The values in the table are not measured but calculated: mean nearest-neighbour distance and density for 15 crystals of four elements, obtained with PET-OMat-S in UPET 0.3.1. Keep in mind that the mean atomic mass needs no calculation of this kind, since the formula alone fixes it.

\begin{tabular}{lrrrr}
\hline
crystal & structure & mean nearest-neighbour distance (Å) & density (g/cm³) & mean atomic mass (u) \\
\hline
Cs2InCuBr6 & I4/mmm & 2.8178 & 4.35 & 92 \\
Zn2GeAsP & P4mm & 2.5374 & 4.91 & 62 \\
HfTi3Si3Ge & Pm & 2.5367 & 6.27 & 60 \\
Hf3CoNi2P3 & Amm2 & 2.4167 & 10.65 & 89 \\
CaFeCoP2 & I-4m2 & 2.3716 & 5.00 & 43 \\
Ag5PS4Cl2 & Amm2 & 2.3514 & 4.81 & 64 \\
Co2NiRuSi8 & P2/m & 2.3367 & 5.11 & 42 \\
RbMnCuN2 & P-4m2 & 2.1866 & 4.63 & 46 \\
Si3Ge2Sn3C4 & Cm & 2.0672 & 5.22 & 53 \\
NbW2CN2 & Pm & 2.0598 & 12.22 & 83 \\
LaAl2BiO6 & I-42m & 2.0356 & 7.48 & 50 \\
KNaCr2F8 & Immm & 2.0221 & 2.88 & 27 \\
Li2IrOsO6 & R-3 & 1.9261 & 8.13 & 49 \\
Mg2TiGeO6 & R3 & 1.9190 & 4.26 & 27 \\
AlGa2BN4 & Pm & 1.7566 & 4.90 & 29 \\
\hline
\end{tabular}

If we order the crystals by mean atomic mass, the mean nearest-neighbour distance mostly increases along the list as well. Check NbW2CN2 and CaFeCoP2 for yourself. NbW2CN2 has the higher mean atomic mass (83 u, against 43 u for CaFeCoP2), yet its mean nearest-neighbour distance (2.0598 Å) is smaller than that of CaFeCoP2 (2.3716 Å). Looking down the mean nearest-neighbour distance column, the largest value belongs to Cs2InCuBr6 (2.8178 Å) and the smallest to AlGa2BN4 (1.7566 Å).